## Band gaps of crystals of space group I-4m2

The band gaps given here for 17 crystals of space group I-4m2 are calculated values, obtained with HSE06 in the unnamed code. Relaxation of the crystal structures had been carried out with PBE before these calculations. No calculation is involved in the mean atomic mass, which is given by the formula of each crystal.

| crystal | band gap (eV) | mean atomic mass (u) |
|---|---|---|
| Ga2PbTe4 | 0.000 | 122 |
| In2GeTe2S2 | 0.000 | 89 |
| GeAs2Te2S2 | 0.000 | 77 |
| TiTaO4 | 0.000 | 49 |
| MnS | 3.434 | 43 |
| GaIn4P5 | 1.351 | 68 |
| LuAgSO | 0.682 | 83 |
| Si4Ge5Sn | 0.794 | 59 |
| ErAgSO | 0.000 | 81 |
| NbFeO4 | 2.774 | 35 |
| Si4SnC5 | 1.929 | 29 |
| ZrTiO4 | 3.677 | 34 |
| TiSnO4 | 3.884 | 38 |
| LaAgSO | 1.317 | 74 |
| GdErV2O8 | 0.000 | 46 |
| GaIn4Bi3As2 | 0.000 | 131 |
| Ga2In3P5 | 1.489 | 64 |

For the 3 crystals that contain titanium, the mean band gap amounts to 2.520 eV. For all others it is 0.984 eV. A larger band gap is in general accompanied by a lower mean atomic mass. An exception is formed by LaAgSO and GdErV2O8: LaAgSO has the larger band gap (1.317 eV against 0.000 eV), yet its mean atomic mass is higher (74 u against 46 u). A further exception is formed by LuAgSO and TiTaO4: LuAgSO has the larger band gap of the two (0.682 eV against 0.000 eV), yet its mean atomic mass is higher than that of TiTaO4 (83 u against 49 u).